Listed below are the band gap, electron affinity and ionisation energy of 15 films with (110) faces. The numbers come from calculations with LAK as the method and VASP 6.6.1 as the code. Before these calculations, the crystal structures had been relaxed with PBEsol.

```
crystal       crystal structure                    film  band gap (eV)  electron affinity (eV)  ionisation energy (eV)
NaCl(110)             rock salt                   4.0 Å            5.2                   1.684                    6.93
Ta2O5(110)                 Cmmm                  11.1 Å            3.1                   3.752                    6.83
Li3ICl2(110)             I4/mmm                  13.7 Å            5.4                   1.058                    6.46
BP(110)             zinc blende                   8.0 Å            1.0                   4.991                    6.00
BeTe(110)           zinc blende                   7.9 Å            2.4                   3.120                    5.47
Na2PS3(110)                C2/m                  11.1 Å            3.5                   1.827                    5.34
InAs(110)                     –  9 Å, As at the surface            1.4                   3.853                    5.21
NaC(110)               I4_1/acd                   4.8 Å            4.1                   0.804                    4.93
MgO(110)              rock salt                  13.4 Å            2.6                   2.357                    4.92
SiSn(110)           zinc blende         6.4 Å, H-capped            2.0                   2.938                    4.91
SnS(110)              rock salt                   8.1 Å            1.2                   3.439                    4.68
LiH(110)              rock salt                   9.9 Å            3.7                   0.881                    4.59
Pb3SeS2(110)             I4/mmm                  11.9 Å            1.7                   2.801                    4.46
YSc4N5(110)                I4/m                   5.1 Å            1.7                   2.466                    4.18
KH(110)               rock salt                  11.9 Å            3.1                   0.596                    3.66
```

No crystal here exceeds Li3ICl2(110) in band gap, which reaches 5.4 eV, and none falls below BP(110), which comes to 1.0 eV. The electron affinity and the band gap move mostly in opposite directions: a larger electron affinity usually goes with a smaller band gap. Compare Ta2O5(110) with YSc4N5(110): although Ta2O5(110) has the larger electron affinity, 3.752 eV as opposed to 2.466 eV, its band gap (3.1 eV) is larger than that of YSc4N5(110) (1.7 eV). The comparison of NaCl(110) with KH(110) shows yet another exception of the same kind. With 1.684 eV, NaCl(110) has the larger electron affinity (against 0.596 eV for KH(110)), and still its band gap, 5.2 eV, is larger than the 3.1 eV obtained for KH(110). A mean band gap of 4.3 eV is found for the 3 crystals that contain sodium, compared with 2.4 eV for all others.